The following table gives calculated values for 7 crystals that contain selenium. The minimum direct gap, elastic constant C13 and elastic constant C44 were computed with PBE+D3(BJ), and all runs were performed with the unnamed code.

| crystal | structure | minimum direct gap (eV) | C13 (GPa) | C44 (GPa) |
|---|---|---|---|---|
| Al2SeS | P-6m2 | 2.33 | 9.58 | 9 |
| Ga2SeS | P-3m1 | 1.21 | 9.93 | 10 |
| Hf2SnSe6 | P-3m1 | 0.97 | 10.33 | 11 |
| HfSnSe4 | P-3m1 | 0.95 | 11.16 | 10 |
| Ga2TeSe | P3m1 | 0.35 | 12.19 | 11 |
| WTeSe | P-6m2 | 0.73 | 14.30 | 27 |
| W2Te3Se | P3m1 | 0.96 | 15.14 | 29 |

On the whole, minimum direct gap and elastic constant C13 move in opposite directions across the table, although individual crystals depart from this. W2Te3Se and Ga2TeSe form an exception: the larger minimum direct gap belongs to W2Te3Se (0.96 eV, compared with 0.35 eV), whereas its elastic constant C13 (15.14 GPa) is higher than that of Ga2TeSe (12.19 GPa). The 3 crystals that contain tellurium have a mean minimum direct gap of 0.68 eV, compared with 1.36 eV for the others.